Below are 13 crystals of space group P3m1 with their densities of states near the Fermi level. The values were calculated with PBE, using CP2K. These values rest on structures relaxed with rev-vdW-DF2. The mean atomic masses are taken from the formulas and were not calculated.

| crystal | mean atomic mass (u) | DOS within 0.2 eV of the Fermi level (states/eV per atom) |
|---|---|---|
| TiSi2SnC2 | 41.13 | 0.451 |
| VMoSe3S | 69.31 | 0.159 |
| HfWS4 | 81.76 | 0.266 |
| Ti2PtTe4Se2 | 106.57 | 0.477 |
| NbWTe2Se2 | 114.98 | 0.550 |
| Si2GeSnC2 | 45.26 | 0.298 |
| TaWTe2Se2 | 129.66 | 0.516 |
| ReSnTe4 | 135.89 | 0.871 |
| TaPtTe2Se2 | 131.53 | 0.450 |
| ReSnS4 | 72.19 | 0.414 |
| Si3Ge2SnC2 | 46.53 | 0.183 |
| ZnSiPb2O5 | 65.32 | 0.119 |
| ReSnSe4 | 103.47 | 0.494 |

The density of states near the Fermi level is highest for ReSnTe4 (0.871 states/eV per atom) and lowest for ZnSiPb2O5 (0.119 states/eV per atom). On the whole, the mean atomic mass is higher where the density of states near the Fermi level is higher. Not every pair follows the tendency. TiSi2SnC2 has a higher density of states near the Fermi level than VMoSe3S (0.451 states/eV per atom against 0.159 states/eV per atom), yet its mean atomic mass of 41.13 u is lower than the 69.31 u of VMoSe3S.